For 11 films that contain tellurium we calculated the surface energy and maximum atomic spin moment with PBEsol, using GPAW 26.7.0, and collected the results in the table below.

| crystal | crystal structure | film | surface energy (J/m²) | max. spin moment of an atom (μB) |
|---|---|---|---|---|
| FeTe2(010) | Pnnm | 12.3 Å | 1.1 | 1.46 |
| Fe2TeSe(100) | Pmmn | 5.8 Å | 0.9 | 1.57 |
| V2Te2S(11-20) | P-6m2 | 3.8 Å | 0.8 | 2.16 |
| Mn3FeTe4(10-10) | P-3m1 | 3.5 Å | 0.7 | 3.60 |
| ZnCrTe2(11-20) | R-3m | 5.9 Å | 0.6 | 3.54 |
| MnTe(11-20) | NiAs type | 4.1 Å | 0.4 | 3.75 |
| VCuTeO(100) | P4/nmm | 3.6 Å | 0.4 | 1.80 |
| ZnCoTe2(11-20) | R3m | 6.2 Å | 0.4 | 1.60 |
| CdCoTe2(11-20) | R3m | 6.4 Å | 0.3 | 1.76 |
| Tl2NiSnTe4(100) | I-42m | 4.2 Å | 0.3 | 0.94 |
| MnHgTe2(11-20) | R3m | 9.1 Å | 0.3 | 4.16 |

In this table the maximum atomic spin moment and the surface energy show no clear relation. The 3 crystals that contain manganese have a mean maximum atomic spin moment of 3.84 μB. The others have a mean of 1.85 μB.